### Computed formation energy and elastic constant C12 for crystals of three elements

Below are calculated values for 15 crystals of three elements. The table gives the formation energy and elastic constant C12, computed with PBEsol in SIESTA.

```
crystal                   formation energy (eV/atom)  C12 (GPa)
ZnPbS2 (R-3m)                                 -0.663         65
TaSF2 (P4/mmm)                                -2.101         16
KGa2In (Heusler)                               0.023         23
KGaIn2 (F-43m)                                -0.012         25
SiGeSn2 (P3m1)                                 0.181         40
K2MgF4 (I4/mmm)                               -3.386         22
CaPbP (P-6m2)                                 -0.357        117
La3InN (Pm-3m)                                -1.028         39
SrWO3 (cubic perovskite)                      -2.567        104
Y2ZnS4 (spinel)                               -1.845         65
Na3IO (Pm-3m)                                 -1.413         18
Mg2CdCu (Heusler)                             -0.047         62
In3As2P (I-4m2)                               -0.207         29
Cd2SeS (I-42d)                                -0.602         57
CaWS4 (I4_1/a)                                -1.061         38
```

The elastic constant C12 is highest for CaPbP (117 GPa) and lowest for TaSF2 (16 GPa). No clear link between the formation energy and the elastic constant C12 appears in these results.